Calculated effective electron mass and volume per atom of crystals that contain zinc

Listed here are 8 crystals that contain zinc together with their effective electron mass and volume per atom, each obtained from an rSCAN calculation in VASP.

| crystal | electron mass (mₑ) | volume per atom (Å³) |
|---|---|---|
| MgZnTe2O8 (P2) | 0.32 | 10.99 |
| ZnPt3O6 (Cmmm) | 1.65 | 11.25 |
| ZnCd2F6 (P-3m1) | 0.40 | 12.16 |
| MgZn3Se2S2 (P3m1) | 0.18 | 21.87 |
| MgZnSe2 (P3m1) | 0.16 | 24.43 |
| CaZnSeS (P3m1) | 0.22 | 26.55 |
| ZnCd4Se5 (I-4m2) | 0.10 | 27.54 |
| CaZnSe2 (P3m1) | 0.17 | 28.57 |

The volume per atom ranges from 10.99 Å³ for MgZnTe2O8 to 28.57 Å³ for CaZnSe2. Crystals with a larger effective electron mass mostly have a smaller volume per atom. For ZnPt3O6 (effective electron mass 1.65 mₑ, volume per atom 11.25 Å³) and MgZnTe2O8 (effective electron mass 0.32 mₑ, volume per atom 10.99 Å³), the tendency fails: the larger effective electron mass belongs to ZnPt3O6, yet its volume per atom is larger. The 5 crystals that contain selenium have a mean volume per atom of 25.79 Å³, and the others one of 11.47 Å³.

Some of the crystals here exist only on paper, and calculations of this kind cannot show whether all of them can be made.